**Formation energy and maximum zone-centre phonon frequency without LO shift of crystals of two elements**

This table reports calculated formation energy and maximum zone-centre phonon frequency without LO shift for 17 crystals of two elements. The calculations were made with MACE-MPA-0 in MACE.

| crystal | formation energy (eV/atom) | max. phonon at Γ, no LO shift (cm⁻¹) |
|---|---|---|
| RbCl (rock salt) | -2.0452 | 98 |
| Ti4O (Pm-3m) | -1.1177 | 381 |
| OsO2 (rutile) | -1.0575 | 610 |
| ZnPd (P4/mmm) | -0.5658 | 176 |
| ZrSn2 (Cmcm) | -0.4200 | 194 |
| ScAg (CsCl type) | -0.2863 | 142 |
| NbRu3 (Cu3Au type) | -0.1141 | 158 |
| Sn3Te2 (P2_1/m) | -0.1049 | 116 |
| Ta2W3 (C2/m) | -0.0752 | 178 |
| AuPd3 (Cu3Au type) | -0.0548 | 183 |
| W3Mo (Fm-3m) | 0.0036 | 217 |
| Mn2Co3 (Immm) | 0.0385 | 185 |
| CoPt (CsCl type) | 0.0794 | 173 |
| Ta3Re7 (P3m1) | 0.1153 | 159 |
| TaCu (C2/m) | 0.2374 | 236 |
| CoAg3 (R-3m) | 0.2624 | 181 |
| NiRu7 (Im-3m) | 0.5476 | 200 |

Sorting the crystals by maximum zone-centre phonon frequency without LO shift does not bring their formation energies into any recognizable pattern. The formation energy is highest for NiRu7 and lowest for RbCl, with values of 0.5476 eV/atom and -2.0452 eV/atom.